The maximum zone-centre phonon frequency without LO shift and density of crystals of 5 elements as calculated

The table below lists the maximum zone-centre phonon frequency without LO shift and density of 9 crystals of 5 elements, as I calculated them with PET-OMAD-S in UPET. I did not calculate the mean atomic mass. It follows directly from the formula of each crystal.

| crystal | structure | mean atomic mass (u) | max. phonon at Γ, no LO shift (cm⁻¹) | density (g/cm³) |
|---|---|---|---|---|
| Mg4ZrSi2SnN8 | P1 | 29.7 | 857.3 | 4.06 |
| CrWMoTeS12 | P4 | 52.8 | 575.4 | 3.42 |
| Sc4Cu2AsPSe4 | C222 | 60.7 | 338.1 | 4.13 |
| Zn2CdSn3Se3S3 | P31m | 77.7 | 292.8 | 4.62 |
| Rb2Hf2Au2PN3 | Fmm2 | 99.5 | 784.9 | 6.71 |
| GaGe2Sb3Te4Se4 | Cm | 100.5 | 198.4 | 6.10 |
| ZnCd3Hg2Se5S | P3m1 | 102.6 | 278.2 | 6.35 |
| Zn2Hg2Sb2BrCl | P3m1 | 111.4 | 217.3 | 6.16 |
| Au2HgSnSe3S | Cm | 122.8 | 305.4 | 7.98 |

The maximum zone-centre phonon frequency without LO shift and the mean atomic mass tend to move in opposite directions, with some exceptions. The tendency does not hold for Au2HgSnSe3S and GaGe2Sb3Te4Se4. The maximum zone-centre phonon frequency without LO shift of Au2HgSnSe3S is higher (305.4 cm⁻¹ against 198.4 cm⁻¹), but its mean atomic mass (122.8 u) is higher than that of GaGe2Sb3Te4Se4 (100.5 u). No crystal here has a maximum zone-centre phonon frequency without LO shift above that of Mg4ZrSi2SnN8 (857.3 cm⁻¹) or below that of GaGe2Sb3Te4Se4 (198.4 cm⁻¹).